The formation energy and volume per atom of crystals that contain platinum

The table below lists the formation energy and volume per atom of 8 crystals that contain platinum, calculated with mBEEF in VASP. Only the mean atomic mass stands apart from the calculated values, because it is determined by the formula.

| crystal | structure | mean atomic mass (u) | formation energy (eV/atom) | volume per atom (Å³) |
|---|---|---|---|---|
| TaPt | P4/nmm | 188.0 | -0.6610 | 16.1 |
| AgPt | Pmmn | 151.5 | 0.0017 | 15.8 |
| Cr2Pd3Pt5 | Pm | 139.9 | -0.2001 | 14.5 |
| Ta2Al3Pt | R-3m | 106.3 | -0.6730 | 15.1 |
| Ta2Al3Pt | P6_3/mmc | 106.3 | -0.7073 | 15.1 |
| Ba2NiPtO6 | P3m1 | 62.4 | -1.8853 | 14.6 |
| Sr2NiPtO6 | P-3m1 | 52.5 | -1.8371 | 13.3 |
| Ca2NiPtO6 | P-3m1 | 43.0 | -1.7590 | 12.4 |

In the table, AgPt has the highest formation energy and Ba2NiPtO6 the lowest, with values of 0.0017 eV/atom and -1.8853 eV/atom respectively. We can see a general tendency here: where the formation energy is higher, the mean atomic mass is mostly higher as well. Ca2NiPtO6 is one case that doesn't fit. Its formation energy of -1.7590 eV/atom is higher than the -1.8853 eV/atom of Ba2NiPtO6. Its mean atomic mass of 43.0 u is lower than the 62.4 u of Ba2NiPtO6. The crystals TaPt and Ta2Al3Pt (R-3m) have nearly the same formation energy, -0.6610 eV/atom and -0.6730 eV/atom, yet their mean atomic mass differs clearly, at 188.0 u for TaPt and 106.3 u for Ta2Al3Pt (R-3m).